## Change in volume per atom and maximum atomic spin moment of point defects in crystals that contain tin

The table below lists the change in volume per atom and maximum atomic spin moment of 11 point defects in crystals that contain tin, calculated with r2SCAN in the unnamed code.

| crystal | crystal structure | defect | change in volume (%) | max. spin moment of an atom (μB) |
|---|---|---|---|---|
| MgCdSn2O6 | R3 | Bi-doped, cell of 40 atoms | 1.9 | 0.137 |
| SnO2 | P4_2/mnm | Ru-doped, cell of 24 atoms | -1.4 | 1.311 |
| MgGeSnO5 | Amm2 | N-doped, cell of 48 atoms | 1.0 | 0.670 |
| Cu2ZnSnS4 | I-4 | Ni-doped, cell of 32 atoms | -1.0 | 1.119 |
| Zn4SiSnO8 | F-43m | P-doped, cell of 56 atoms | 2.6 | 0.264 |
| Cu2ZnSnSe4 | I-4 | 20% Cr | -1.5 | 2.894 |
| SiGeSnN4 | P2_1/m | 16.7% B | -2.5 | 0.418 |
| Cd2SnO4 | Pbam | Al-doped, cell of 28 atoms | -2.8 | 0.183 |
| MnCo2Sn | Heusler | Rh-doped, cell of 32 atoms | 1.3 | 3.509 |
| Cs2SnCl6 | Fm-3m | Sc-doped, cell of 36 atoms | -0.5 | 0.108 |
| Sr2SnO4 | Cmce | P-doped, cell of 28 atoms | 5.8 | 0.397 |

The change in volume per atom is largest for P-doped Sr2SnO4 and smallest for Al-doped Cd2SnO4, with values of 5.8 % and -2.8 %. The maximum atomic spin moment does not follow the change in volume per atom in any clear way here.